Calculated volume per atom and density of states near the Fermi level of crystals of four elements

The table lists the calculated volume per atom and density of states near the Fermi level of 11 crystals of four elements, obtained with rVV10 in VASP. The mean atomic mass is not computed but derived from the chemical formula.

```
crystal            volume per atom (Å³)  DOS within 0.2 eV of the Fermi level (states/eV per atom)  mean atomic mass (u)
GaGe2SbTe5 (P3m1)                  30.1                                                      0.351                   108
GaInTe2Se (R3m)                    28.5                                                      0.443                   104
TaMoTe3S (P3m1)                    25.3                                                      0.681                   115
MoSnSe3S (P3m1)                    23.2                                                      0.398                    81
ReMoTe2S2 (P3m1)                   21.9                                                      0.536                   100
Ti2CrSe2S4 (P3m1)                  19.9                                                      0.423                    48
CdAu2SnO4 (P4mm)                   16.3                                                      0.254                    86
MgGe2SnO5 (P3m1)                   15.0                                                      0.086                    41
CdCu2SnO4 (P4mm)                   14.6                                                      0.311                    53
HfCdCu2O4 (P4mm)                   12.8                                                      0.210                    60
TaW2CN2 (P-6m2)                    10.9                                                      0.330                    98
```

Among these crystals, GaGe2SbTe5 has the largest volume per atom, at 30.1 Å³, and TaW2CN2 the smallest volume per atom, at 10.9 Å³. A higher density of states near the Fermi level mostly goes with a larger volume per atom. Compared with GaGe2SbTe5, ReMoTe2S2 has the higher density of states near the Fermi level (0.536 states/eV per atom against 0.351 states/eV per atom), yet its volume per atom is smaller, at 21.9 Å³ against 30.1 Å³. TaW2CN2 and MgGe2SnO5 also run counter to the trend, with density of states near the Fermi level values of 0.330 states/eV per atom and 0.086 states/eV per atom but volume per atom values of 10.9 Å³ and 15.0 Å³, respectively, i.e., a higher density of states near the Fermi level but a smaller volume per atom for TaW2CN2. Averaged over the 4 crystals that contain tellurium, the volume per atom is 26.4 Å³. The remaining crystals average 16.1 Å³.